Computed formation energy and bulk modulus of crystals of two elements

We calculated the formation energy and bulk modulus of 8 crystals of two elements with LDA. The runs were done in VASP 6.6.1. The table below collects the results.

| crystal | structure | formation energy (eV/atom) | bulk modulus (GPa) |
|---|---|---|---|
| BeCl2 | CdI2 type | -1.425 | 35.3 |
| CuH2 | rutile | 0.131 | 84.5 |
| Zn2Si | antifluorite | 0.117 | 89.4 |
| MoPb2 | P6_222 | 0.636 | 113.8 |
| Fe3Au | Cu3Au type | 0.182 | 169.0 |
| HfO2 | rutile | -3.941 | 243.3 |
| NbN | zinc blende | -1.064 | 255.5 |
| CoRh | Pmmn | 0.083 | 270.3 |

The table gives no clear link between the formation energy and the bulk modulus. The bulk modulus reaches its maximum of 270.3 GPa for CoRh. Its minimum, 35.3 GPa, belongs to BeCl2.